Notes on formation energy and refractive index in crystals of space group P-4m2

For each of 7 crystals of space group P-4m2, the formation energy and refractive index were calculated with PBE, using VASP, and are entered in the table.

```
crystal   formation energy (eV/atom)  long-wavelength refractive index
YGaN2                         −0.791                              2.67
HfTiO4                        −3.178                              2.57
YNbO4                         −2.964                              2.57
NbAlO4                        −2.648                              2.47
Zr3HfO8                       −3.445                              2.32
Mg4Te3S                       −0.980                              2.30
RbScZnN2                      −0.600                              2.29
```

YGaN2 has the highest refractive index, at 2.67. RbScZnN2 has the lowest, at 2.29. The refractive index does not follow the formation energy in any obvious way across these crystals.